The following table gives Poisson's ratio and transverse speed of sound for 20 crystals of space group P4/mmm, as calculated by LAMMPS 22 Jul 2025 at the EAM level.

| crystal | Poisson's ratio | transverse speed of sound (km/s) |
|---|---|---|
| TiTaW2 | 0.3001 | 2.6 |
| ZrAg5 | 0.3808 | 1.6 |
| Co2NiPt | 0.3660 | 2.1 |
| TiAgPt2 | 0.3876 | 1.8 |
| Ta3W | 0.3313 | 2.2 |
| Co5Ni2Pt3 | 0.3599 | 2.1 |
| WMo | 0.2929 | 3.1 |
| Ta3Mo | 0.3346 | 2.2 |
| NiAg3 | 0.3532 | 1.9 |
| NiPd | 0.3559 | 2.2 |
| AgPt | 0.3731 | 1.8 |
| Ta4WMo5 | 0.3186 | 2.6 |
| Ta3WMo2 | 0.3203 | 2.5 |
| Fe4Ni2PdPt | 0.3625 | 2.1 |
| FeNiPdPt | 0.3583 | 2.1 |
| AgAu | 0.3839 | 1.5 |
| Fe3Pd4Pt | 0.3518 | 2.3 |
| NiCu | 0.2809 | 2.9 |
| TaW2Mo | 0.2992 | 2.7 |
| Fe2Co5Ni | 0.3504 | 2.5 |

Poisson's ratio: maximum 0.3876 for TiAgPt2, minimum 0.2809 for NiCu. A higher Poisson's ratio mostly goes with a lower transverse speed of sound. Co2NiPt departs from the tendency relative to NiAg3: Poisson's ratio 0.3660 against 0.3532, transverse speed of sound 2.1 km/s against 1.9 km/s. Its transverse speed of sound is thus higher although its Poisson's ratio is higher. Crystals that contain tungsten (6 entries) have a mean Poisson's ratio of 0.3104, the others one of 0.3571.